Volume per atom and effective hole mass for a set of crystals that contain indium

Here we compare 7 crystals that contain indium. For each one the table gives the volume per atom and effective hole mass. The values come from PBE calculations in SIESTA 5.4.2.

| crystal | structure | volume per atom (Å³) | hole mass (mₑ) |
|---|---|---|---|
| ScInO3 | C2/m | 13.159 | 2.75 |
| InAlN2 | Cm | 13.284 | 0.37 |
| ScGa2In3N6 | Cm | 14.581 | 0.33 |
| ScIn3N4 | Cm | 15.959 | 0.32 |
| AlGa4InP6 | Cm | 22.084 | 0.26 |
| AlInP2 | P-4m2 | 23.716 | 0.25 |
| InTlS2 | R-3m | 25.261 | 0.25 |

The 3 crystals that contain scandium have a mean effective hole mass of 1.13 mₑ. The others have a mean of 0.28 mₑ. As a rule, a larger effective hole mass comes with a smaller volume per atom. The rule is a tendency, not a law.